## Calculated gap between filled and empty levels and maximum atomic spin moment across point defects in crystals that contain silicon

Below are 13 point defects in crystals that contain silicon. For each one the table gives the gap between filled and empty levels and maximum atomic spin moment, as calculated with PBEsol in VASP 6.6.1.

| crystal | crystal structure | defect | gap between filled and empty levels (eV) | max. spin moment of an atom (μB) |
|---|---|---|---|---|
| SiO2 | P1 | 12.5% Bi | 0.487 | 0.26 |
| SiP | – | Si-on-P antisite (site 3 of 3), sheet, cell of 36 atoms | 0.335 | 0.20 |
| MgSiN2 | I-42d | Si vacancy, cell of 31 atoms | 0.227 | 0.53 |
| Si3Ge3N8 | R-3m | 3.12% C | 0.112 | 0.24 |
| ZrSi3O8 | P3 | Si vacancy (site 3 of 3), cell of 35 atoms | 0.084 | 0.48 |
| SnSiO4 | P-42_1m | 6.25% N | 0.068 | 0.47 |
| HfSiO4 | I4_1/amd | Au-doped, cell of 48 atoms | 0.032 | 0.33 |
| Sc2Si2O7 | C2/m | 25% Mg | 0.000 | 0.16 |
| SiC | zinc blende | Si vacancy, cell of 31 atoms | 0.000 | 0.21 |
| Si3Ge2SnN8 | C2 | In-doped, cell of 28 atoms | 0.000 | 0.17 |
| Mg2TiSiO6 | R3 | Mg-on-Ti antisite, cell of 40 atoms | 0.000 | 0.20 |
| Mg3ZnSi4N8 | P1 | 6.25% O | 0.000 | 0.19 |
| In2SiGeO7 | Cm | 25% Mg | 0.000 | 0.17 |

In most cases, the crystals with a larger gap between filled and empty levels also show a larger maximum atomic spin moment. Exceptions exist. For the Si-on-P antisite in SiP, the gap between filled and empty levels is 0.335 eV and the maximum atomic spin moment 0.20 μB, for Au-doped HfSiO4 they are 0.032 eV and 0.33 μB, so the gap between filled and empty levels of the Si-on-P antisite in SiP is larger while its maximum atomic spin moment is smaller.